**Crystals that contain palladium: density and volume per atom**

Below are the density and volume per atom of 15 crystals that contain palladium. None of these numbers are measured. They come from PBEsol calculations done in VASP.

| crystal | structure | density (g/cm³) | volume per atom (Å³) |
|---|---|---|---|
| MnFe2CoNi6Pd6 | I4mm | 10.2 | 12.4 |
| CoPd | NiAs type | 10.8 | 12.8 |
| Nd2PdO4 | I4/mmm | 8.2 | 13.3 |
| Ba2PdWO6 | Fm-3m | 8.0 | 13.7 |
| Pd2Ir2SiGe | P-6m2 | 13.8 | 14.0 |
| Pd3P | Pnma | 10.2 | 14.3 |
| Pd4Si3Ge | P2_1/m | 8.1 | 14.9 |
| PdPtSi | C2/m | 12.0 | 15.2 |
| CdAuPd6 | P4/mmm | 12.9 | 15.3 |
| CuAgPdSn | Pm | 10.4 | 15.9 |
| CoPdSbAs | Pmm2 | 9.0 | 16.7 |
| NiAg4PdSn2 | Pm | 10.4 | 16.7 |
| NiPdTe2Se2 | P2 | 7.7 | 20.7 |
| In7Pd3 | Im-3m | 8.9 | 21.0 |
| Pd2PtSnTe4 | P-1 | 9.0 | 24.0 |

I could not see any consistent connection between the volumes per atom and the densities in this set. To get the density, take the mean atomic mass in u, divide it by the volume per atom in Å³, and multiply by 1.6605. The result is in g/cm³. Pd2Ir2SiGe has the highest density, at 13.8 g/cm³, while NiPdTe2Se2 has the lowest, at 7.7 g/cm³.